Below are 15 crystals of the CsCl type. The columns give their density of states near the Fermi level and Fermi velocity. These values come from PBE calculations in FLEUR. The crystal structures were relaxed beforehand with PBEsol. The column for mean atomic mass needs no calculation. It follows directly from the formula.

```
crystal  DOS within 0.2 eV of the Fermi level (states/eV per atom)  mean Fermi velocity (×10⁵ m/s)  mean atomic mass (u)
HfCu                                                           1.4                             2.6                121.02
ZrPd                                                           1.1                             5.0                 98.82
MgRh                                                           0.6                             6.2                 63.61
InRu                                                           1.1                             3.8                107.94
NiGe                                                           0.5                             6.7                 65.66
HfPd                                                           0.9                             5.7                142.46
TiMo                                                           1.7                             4.3                 71.91
TiPd                                                           1.5                             3.7                 77.14
TiFe                                                           0.3                             4.9                 51.86
FePt                                                           1.3                             3.2                125.46
AlGa                                                           0.4                            16.0                 48.35
NiSn                                                           0.6                             6.1                 88.70
LaAu                                                           0.9                             5.7                167.94
AlPd                                                           0.3                            10.6                 66.70
TiRh                                                           1.4                             3.5                 75.39
```

In the series TiPd 1.5 states/eV per atom, ZrPd 1.1 states/eV per atom, HfPd 0.9 states/eV per atom, one element moves down its group. The density of states near the Fermi level decreases every time. The density of states near the Fermi level mostly falls as the Fermi velocity grows. A few crystals may break this pattern. An exception: MgRh has a Fermi velocity of 6.2 ×10⁵ m/s, above the 4.9 ×10⁵ m/s of TiFe. Its density of states near the Fermi level, 0.6 states/eV per atom, is higher than the 0.3 states/eV per atom of TiFe.